# Computed band gap and maximum atomic spin moment for crystals that contain nickel

I ran PBE calculations in CP2K 2026.2 for 7 crystals that contain nickel, and the table below gives the band gap and maximum atomic spin moment that came out of them. Before these calculations, the structures were relaxed with rev-vdW-DF2. The mean atomic mass in the table is not a result of the calculations but follows directly from the formula.

| crystal | structure | band gap (eV) | mean atomic mass (u) | max. spin moment of an atom (μB) |
|---|---|---|---|---|
| NiPdW2O8 | Immm | 0.0 | 55.1 | 0.000 |
| NiPSe3 | C2/m | 0.3 | 65.3 | 1.029 |
| NiPS3 | C2/m | 0.7 | 37.2 | 1.146 |
| NiWO4 | Cmmm | 0.0 | 51.1 | 1.444 |
| NiPbCl4 | C2/m | 1.2 | 67.9 | 1.476 |
| Ni2BrCl3 | C2/m | 0.9 | 50.6 | 1.477 |
| NiPO3 | C2/m | 1.2 | 27.5 | 1.668 |

The maximum atomic spin moment and the band gap broadly go together here, so that a larger maximum atomic spin moment usually comes with a larger band gap. NiWO4 and NiPSe3 go against the trend. With a maximum atomic spin moment of 1.444 μB, NiWO4 lies above NiPSe3 at 1.029 μB, while its band gap is smaller, at 0.0 eV against 0.3 eV. Take NiPO3 1.668 μB, NiPS3 1.146 μB, NiPSe3 1.029 μB, where one element moves down its group and the rest stay the same. The maximum atomic spin moment goes down at every step. The largest maximum atomic spin moment belongs to NiPO3 and the smallest maximum atomic spin moment belongs to NiPdW2O8, with values of 1.668 μB and 0.000 μB.